The table lists the Young's modulus, Poisson's ratio and formation energy of 14 crystals that contain tungsten, calculated with PET-OMat-S+D3(BJ) in UPET.

| crystal | structure | Young's modulus (GPa) | Poisson's ratio | formation energy (eV/atom) |
|---|---|---|---|---|
| WMoTe4 | Cm | 83 | 0.22 | −0.18 |
| WMoTe2Se2 | P-6m2 | 86 | 0.24 | −0.36 |
| WMo2Te3Se3 | Cm | 88 | 0.22 | −0.40 |
| W3MoTe2Se6 | Pm | 80 | 0.24 | −0.46 |
| W4TeSe7 | Cm | 87 | 0.23 | −0.49 |
| WMoTe2S2 | Cm | 70 | 0.26 | −0.54 |
| WMo2Se6 | Cm | 87 | 0.24 | −0.64 |
| W2Mo2Te3S5 | Cm | 66 | 0.26 | −0.65 |
| W2TeS3 | Pmc2_1 | 95 | 0.22 | −0.72 |
| W2MoSe3S3 | Cm | 89 | 0.23 | −0.78 |
| WMo3S8 | Cm | 90 | 0.24 | −1.00 |
| WMo3S8 | Cmcm | 92 | 0.25 | −1.00 |
| WMo3S8 | P6_3/mmc | 92 | 0.25 | −1.00 |
| WMo4S10 | Cm | 90 | 0.24 | −1.00 |

With a formation energy of −0.64 eV/atom, WMo2Se6 nearly matches W2Mo2Te3S5 at −0.65 eV/atom, yet the Young's modulus differs markedly, 87 GPa against 66 GPa. Ordered by formation energy, the crystals fall roughly into the reverse order of Young's modulus. The trend does not hold for WMo2Te3Se3 relative to W2Mo2Te3S5. The formation energy is higher for WMo2Te3Se3 (−0.40 eV/atom) than for W2Mo2Te3S5 (−0.65 eV/atom), while the Young's modulus is higher for WMo2Te3Se3 (88 GPa) than for W2Mo2Te3S5 (66 GPa). Splitting the table into the 8 crystals that contain tellurium and the rest gives a mean formation energy of −0.47 eV/atom for the first group and −0.90 eV/atom for the second.